Computed density and mean nearest-neighbour distance for a set of crystals of space group Pm-3m that contain oxygen

Using MACE with MACE-MPA-0, I calculated the density and mean nearest-neighbour distance of 15 crystals of space group Pm-3m that contain oxygen, and these are the values. The mean atomic mass is taken from the formula and is not an output of the calculations.

```json
[
  {"crystal": "Mg3NiO4", "density (g/cm³)": 4.2, "mean atomic mass (u)": 24.5, "mean nearest-neighbour distance (Å)": 2.127},
  {"crystal": "Hf3GeO8", "density (g/cm³)": 9.7, "mean atomic mass (u)": 61.3, "mean nearest-neighbour distance (Å)": 2.142},
  {"crystal": "Li3BrO", "density (g/cm³)": 3.0, "mean atomic mass (u)": 23.3, "mean nearest-neighbour distance (Å)": 2.166},
  {"crystal": "Zr3VO8", "density (g/cm³)": 5.7, "mean atomic mass (u)": 37.7, "mean nearest-neighbour distance (Å)": 2.178},
  {"crystal": "Zr3HfO8", "density (g/cm³)": 7.1, "mean atomic mass (u)": 48.3, "mean nearest-neighbour distance (Å)": 2.214},
  {"crystal": "Zr3SnO8", "density (g/cm³)": 6.3, "mean atomic mass (u)": 43.4, "mean nearest-neighbour distance (Å)": 2.228},
  {"crystal": "Li8Se3O", "density (g/cm³)": 2.7, "mean atomic mass (u)": 25.7, "mean nearest-neighbour distance (Å)": 2.345},
  {"crystal": "Cd3HgO4", "density (g/cm³)": 8.9, "mean atomic mass (u)": 75.2, "mean nearest-neighbour distance (Å)": 2.411},
  {"crystal": "Li8Te3O", "density (g/cm³)": 3.3, "mean atomic mass (u)": 37.9, "mean nearest-neighbour distance (Å)": 2.426},
  {"crystal": "Ba3CdO4", "density (g/cm³)": 6.1, "mean atomic mass (u)": 73.5, "mean nearest-neighbour distance (Å)": 2.717},
  {"crystal": "Sr3SiO", "density (g/cm³)": 4.0, "mean atomic mass (u)": 61.4, "mean nearest-neighbour distance (Å)": 2.732},
  {"crystal": "Ba3EuO4", "density (g/cm³)": 6.3, "mean atomic mass (u)": 78.5, "mean nearest-neighbour distance (Å)": 2.749},
  {"crystal": "Ba3SrO4", "density (g/cm³)": 5.6, "mean atomic mass (u)": 70.5, "mean nearest-neighbour distance (Å)": 2.753},
  {"crystal": "Ba3SnO", "density (g/cm³)": 5.5, "mean atomic mass (u)": 109.3, "mean nearest-neighbour distance (Å)": 2.974},
  {"crystal": "Cs3BrO", "density (g/cm³)": 4.1, "mean atomic mass (u)": 98.9, "mean nearest-neighbour distance (Å)": 3.168}
]
```

In general, where the mean atomic mass is higher, the mean nearest-neighbour distance tends to be larger too. One exception is Hf3GeO8: its mean atomic mass is higher than that of Li8Se3O (61.3 u against 25.7 u), yet its mean nearest-neighbour distance is smaller (2.142 Å against 2.345 Å). Cd3HgO4 likewise does not follow the tendency when compared with Sr3SiO. Its mean atomic mass is higher (75.2 u versus 61.4 u), but its mean nearest-neighbour distance is smaller (2.411 Å versus 2.732 Å). The mean nearest-neighbour distance ranges from 2.127 Å for Mg3NiO4 to 3.168 Å for Cs3BrO. Hf3GeO8 and Sr3SiO are almost equal in mean atomic mass, at 61.3 u and 61.4 u. Their mean nearest-neighbour distances, 2.142 Å and 2.732 Å, are clearly apart.